Computed minimum direct gap, mean nearest-neighbour distance, density and effective electron mass of selected crystals that contain titanium

Using PBEsol in VASP, I worked out the minimum direct gap, mean nearest-neighbour distance, density and effective electron mass for 11 crystals that contain titanium, and these calculated values make up the table below.

| crystal | structure | minimum direct gap (eV) | mean nearest-neighbour distance (Å) | density (g/cm³) | electron mass (mₑ) |
|---|---|---|---|---|---|
| HfTiO4 | Pmn2_1 | 3.5 | 1.8829 | 4.34 | 1.0 |
| ZrTi2SnO8 | I-4 | 2.4 | 1.8949 | 5.63 | 1.2 |
| TiZn2GeO6 | R3 | 2.9 | 1.9015 | 5.84 | 1.6 |
| LiTi2BiO6 | R3 | 2.8 | 1.9398 | 5.99 | 1.6 |
| HfTi2SnO8 | P2 | 3.2 | 1.9465 | 5.71 | 1.2 |
| LiLaTi2O6 | Amm2 | 2.7 | 1.9556 | 4.85 | 1.0 |
| Ca3Ti2SnO9 | Cmmm | 2.7 | 2.0498 | 4.44 | 1.2 |
| Ca3HfTi2O9 | P-3m1 | 2.5 | 2.0542 | 4.92 | 0.6 |
| ZrHfTiO6 | P3m1 | 2.0 | 2.1047 | 7.49 | 1.7 |
| Ca2TiPbO6 | P4/mmm | 1.6 | 2.1107 | 5.47 | 0.2 |
| CsTiCuN2 | P-4m2 | 1.0 | 2.2184 | 5.22 | 0.6 |

In most cases a larger effective electron mass goes with a higher density. Ca3Ti2SnO9 and Ca2TiPbO6 are a case where the tendency fails, since Ca3Ti2SnO9 has the larger effective electron mass (1.2 mₑ compared with 0.2 mₑ) but a density that is lower (4.44 g/cm³ compared with 5.47 g/cm³). ZrHfTiO6 comes out with the highest density in the table, 7.49 g/cm³, whilst HfTiO4 has the lowest density, 4.34 g/cm³.